### Point defects in crystals that contain scandium and their calculated defect formation energy, outward shift of the neighbours and maximum shift of a host atom

For 18 point defects in crystals that contain scandium, the defect formation energy, outward shift of the neighbours and maximum shift of a host atom listed in the table are results of calculations carried out with VASP at the r2SCAN level.

| crystal | crystal structure | defect | defect formation energy (eV) | mean outward shift of neighbours (Å) | max. shift of a host atom (Å) |
|---|---|---|---|---|---|
| ScInO3 | R-3 | In vacancy, cell of 39 atoms | 9.070 | 0.2 | 0.247 |
| YSc2InN4 | Pmmm | Sc vacancy, cell of 31 atoms | 9.240 | 0.2 | 0.202 |
| Sc2GaInO6 | R3 | Sc vacancy (site 2 of 2), cell of 39 atoms | 14.118 | 0.2 | 0.259 |
| Y2Sc3N5 | C2/m | N-on-Sc antisite (site 2 of 2), cell of 30 atoms | 9.164 | 0.2 | 0.228 |
| Y2ScAlN4 | R3m | Al vacancy, cell of 31 atoms | 7.702 | 0.1 | 0.162 |
| Sc3ZrN4 | Pm-3m | Sc vacancy, cell of 31 atoms | 5.754 | 0.1 | 0.135 |
| Sc3AlN4 | R-3m | Sc vacancy (site 1 of 2), cell of 31 atoms | 10.243 | 0.1 | 0.112 |
| ScAlN2 | R3m | Sc vacancy, cell of 27 atoms | 9.314 | 0.1 | 0.249 |
| Sc5AlN6 | P2/m | Sc vacancy (site 2 of 3), cell of 23 atoms | 10.341 | 0.1 | 0.111 |
| YSc3Al2N6 | P3m1 | Y vacancy, cell of 47 atoms | 7.780 | 0.1 | 0.107 |
| ScBC | P6_3/mmc | B vacancy, cell of 23 atoms | 2.267 | 0.1 | 0.091 |
| Sc5GaN6 | P-6m2 | N vacancy (site 4 of 4), cell of 35 atoms | 2.827 | 0.1 | 0.122 |
| Sc2AlInN4 | Pmm2 | N vacancy (site 1 of 4), cell of 31 atoms | 3.014 | 0.0 | 0.368 |
| ScInN2 | C2/m | N vacancy (next to 4 In and 2 Sc), cell of 23 atoms | 2.419 | 0.0 | 0.152 |
| ScAl3 | Cu3Au type | Al vacancy, cell of 31 atoms | 0.946 | 0.0 | 0.029 |
| LuScNi2Sb2 | R3m | Lu vacancy, cell of 23 atoms | 4.016 | 0.0 | 0.065 |
| ScAuSi | P-6m2 | Au-on-Sc antisite (site 2 of 2), cell of 24 atoms | 3.223 | 0.0 | 0.102 |
| ScNiSb | half-Heusler | Ni vacancy, cell of 23 atoms | 1.059 | 0.0 | 0.105 |

In most of these crystals a higher defect formation energy is matched by a larger outward shift of the neighbours, although this holds as a tendency rather than a rule. One departure from the trend concerns the Sc vacancy in Sc5AlN6 and the In vacancy in ScInO3. Although the defect formation energy of the Sc vacancy in Sc5AlN6 is higher, at 10.341 eV compared with 9.070 eV, its outward shift of the neighbours is smaller, 0.1 Å against 0.2 Å.

The defect formation energy spans the range from 0.946 eV for the Al vacancy in ScAl3 to 14.118 eV for the Sc vacancy in Sc2GaInO6. A similar defect formation energy does not guarantee a similar outward shift of the neighbours: the N-on-Sc antisite in Y2Sc3N5 and the Sc vacancy in ScAlN2, with 9.164 eV and 9.314 eV, have outward shifts of the neighbours of 0.2 Å and 0.1 Å. The defects are neutral, and their energies refer to atoms exchanged with the pure elements.